Crystals that contain titanium: mean nearest-neighbour distances

The table below lists the mean nearest-neighbour distances of 10 crystals that contain titanium, calculated with PBE+D3(BJ) in GPAW. The mean atomic mass column does not come from the calculations but from the chemical formula.

| crystal | mean atomic mass (u) | mean nearest-neighbour distance (Å) |
|---|---|---|
| ZrTiTe4 (P-3m1) | 108 | 2.815 |
| TiSn2Te3Se3 (P3m1) | 101 | 2.753 |
| TiMoTe2Se2 (Pm) | 93 | 2.596 |
| TiWTe2S2 (P-6m2) | 92 | 2.599 |
| Hf2TiSnSe4S4 (Cm) | 81 | 2.526 |
| TiSn3Se6S2 (P3m1) | 78 | 2.636 |
| TiMoSe4 (P-3m1) | 77 | 2.539 |
| HfTiSe2S2 (P3m1) | 75 | 2.521 |
| TiBr2F2 (Cmmm) | 49 | 2.134 |
| TiS2 (Pa-3) | 37 | 2.437 |

Of all the crystals here, ZrTiTe4 has the largest mean nearest-neighbour distance (2.815 Å), while TiBr2F2 has the smallest (2.134 Å). There is a general tendency for the mean atomic mass and the mean nearest-neighbour distance to rise together, though not in every case. Compare TiMoTe2Se2 and TiSn3Se6S2: the mean atomic mass is higher for TiMoTe2Se2 (93 u, against 78 u), but the mean nearest-neighbour distance is smaller (2.596 Å, against 2.636 Å).